The table lists 6 films with (010) faces with their mean nearest-neighbour distance, surface energy and work function. All values were calculated with PBEsol in GPAW 26.7.0.

```
crystal        crystal structure    film  mean nearest-neighbour distance (Å)  surface energy (J/m²)  work function (eV)
In8CuAu(010)                C222  17.9 Å                                 2.73                  0.518                 4.0
SiGeSn2(010)                  Cm   5.5 Å                                 2.71                  0.418                 4.3
PdSn(010)                   Pnma   3.9 Å                                 2.68                  1.105                 4.6
Mo2Si3Ge(010)               Amm2   9.1 Å                                 2.54                  2.271                 4.3
PdPt5Ge3(010)               Amm2  11.8 Å                                 2.48                  1.590                 5.2
Si2GeC(010)                   Cm   5.1 Å                                 2.00                  1.307                 5.1
```

In general, a larger mean nearest-neighbour distance goes with a smaller work function. An exception to the trend: PdSn(010) has a larger mean nearest-neighbour distance than Mo2Si3Ge(010) (2.68 Å against 2.54 Å), but a larger work function (4.6 eV against 4.3 eV). The largest mean nearest-neighbour distance belongs to In8CuAu(010), at 2.73 Å. The smallest belongs to Si2GeC(010), at 2.00 Å.